Crystals that contain selenium compared by densities of states near the Fermi level

This section collects densities of states near the Fermi level for 19 crystals that contain selenium. The values are results of rSCAN calculations carried out with VASP 6.6.1. The geometries were taken from an earlier relaxation with PBE+D3(BJ). Unlike the other columns, the mean atomic mass is taken from the formula and not from the calculations.

```
crystal            mean atomic mass (u)  DOS within 0.2 eV of the Fermi level (states/eV per atom)
TiMoTeSe3 (P3m1)                  84.72                                                       0.28
Hf2TeSeS2 (P3m1)                 104.61                                                       0.29
ReMoSe2S2 (P-6m2)                 84.04                                                       0.39
ReSnSe2S2 (P3m1)                  87.83                                                       0.39
TaWSeS3 (P3m1)                    89.99                                                       0.40
TaWSe2S2 (P3m1)                   97.81                                                       0.41
TaMoSe2S2 (P-6m2)                 83.16                                                       0.42
NbMoSe2S2 (P-6m2)                 68.49                                                       0.43
PdTeSe (P3m1)                    104.33                                                       0.44
TaMoTeSe3 (P3m1)                 106.90                                                       0.44
NbMoTeSe3 (P3m1)                  92.23                                                       0.46
NbMoSe3S (P3m1)                   76.30                                                       0.46
ReMoSe2S2 (P3m1)                  84.04                                                       0.48
ReWSe2S2 (P3m1)                   98.69                                                       0.49
Re2TeSe3 (P3m1)                  122.82                                                       0.61
ReSeS (P-3m1)                     99.08                                                       0.63
TaReSeS3 (P3m1)                   90.39                                                       0.68
V2Se2S (P-3m1)                    58.38                                                       0.70
PtReSe2S2 (P3m1)                 100.56                                                       0.78
```

For these crystals, knowing the density of states near the Fermi level says little about the mean atomic mass.